The 7 crystals of space group I4/m that contain oxygen below are listed with their band gap and effective electron mass, computed by PBE in Quantum ESPRESSO.

| crystal | band gap (eV) | electron mass (mₑ) |
|---|---|---|
| TiSnPb2O6 | 2.2 | 0.367 |
| BaTiO3 | 2.7 | 3.711 |
| Sr2TiSnO6 | 2.8 | 0.571 |
| Ca2TiSnO6 | 3.0 | 0.698 |
| BaZrO3 | 3.3 | 1.429 |
| Sr2ZrSnO6 | 3.9 | 0.500 |
| Sr2HfSnO6 | 3.9 | 0.378 |

Within this set, the band gap gives no useful indication of the effective electron mass.